**Calculated surface energy and mean nearest-neighbour distance across films with (001) faces**

For 9 films with (001) faces, the table gives the surface energy and mean nearest-neighbour distance that the unnamed code yields at the r2SCAN level.

| crystal | crystal structure | film | surface energy (J/m²) | mean nearest-neighbour distance (Å) |
|---|---|---|---|---|
| TiSi(001) | Pnma | 5.0 Å | 2.53 | 2.4581 |
| NiSi(001) | Pmmn | 4.7 Å | 1.82 | 2.3167 |
| HfO2(001) | P2_1/c | 10.6 Å | 1.72 | 1.9946 |
| NbC(001) | rock salt | 4.5 Å | 1.65 | 2.1286 |
| HfN(001) | rock salt | 13.5 Å | 1.62 | 2.2076 |
| Ag(001) | fcc | 6.2 Å | 1.02 | 2.8740 |
| RhSb2(001) | P2_1/c | 12.0 Å | 0.94 | 2.5816 |
| Mg2ZnSi2(001) | P2/c | 16.7 Å | 0.77 | 2.5595 |
| La2BiTe(001) | I4_1/amd | 9.7 Å | 0.47 | 3.2142 |

Crystals with a larger mean nearest-neighbour distance mostly have a lower surface energy. An exception is TiSi(001), whose mean nearest-neighbour distance of 2.4581 Å is larger than that of NbC(001) (2.1286 Å), while its surface energy, 2.53 J/m², is higher than that of NbC(001), 1.65 J/m². The mean nearest-neighbour distance reaches its maximum for La2BiTe(001) (3.2142 Å) and its minimum for HfO2(001) (1.9946 Å).